Band gaps across crystals of space group P6_3mc

Below are band gaps of 7 crystals of space group P6_3mc. None of the values is measured. They were computed in VASP with r2SCAN+rVV10. The geometries are PBE+D3(BJ)-relaxed. Mean atomic mass is derived from the formula. It is not an output of the calculations.

| crystal | mean atomic mass (u) | band gap (eV) |
|---|---|---|
| ZrS2 | 51.8 | 1.09 |
| SnS2 | 60.9 | 1.34 |
| ReSeS | 99.1 | 0.00 |
| NbTeSe | 99.8 | 0.00 |
| CdI2 | 122.1 | 2.57 |
| SnTe2 | 124.6 | 0.00 |
| PbI2 | 153.7 | 2.54 |

There is no clear pattern between the mean atomic mass and the band gap in this data.